**Crystals that contain titanium, calculated degree of spin polarisation near the Fermi level and density of states near the Fermi level**

The table lists the degree of spin polarisation near the Fermi level and density of states near the Fermi level of 10 crystals that contain titanium, calculated with r2SCAN in VASP.

| crystal | degree of spin polarisation (%) | DOS within 0.2 eV of the Fermi level (states/eV per atom) |
|---|---|---|
| CsTiF3 (cubic perovskite) | 100.00 | 0.75 |
| Cs2TiPCl (P-6m2) | 83.53 | 0.54 |
| TiTa2 (cubic Laves) | 62.82 | 1.31 |
| TiSnPbC (P3m1) | 45.64 | 0.53 |
| TiVP2 (Imm2) | 40.35 | 0.56 |
| TiNbCo4 (F-43m) | 30.75 | 1.09 |
| Ti2Al5Co (P4/mmm) | 29.82 | 0.46 |
| HfTiCrN3 (Imm2) | 25.64 | 0.30 |
| Ti2Ag (P6_3/mmc) | 7.92 | 1.13 |
| Ti2Nb2Cu5Ag (P4mm) | 4.82 | 0.62 |

Degree of spin polarisation near the Fermi level ranges from 4.82 % for Ti2Nb2Cu5Ag to 100.00 % for CsTiF3. In this table, density of states near the Fermi level and degree of spin polarisation near the Fermi level show no clear relation.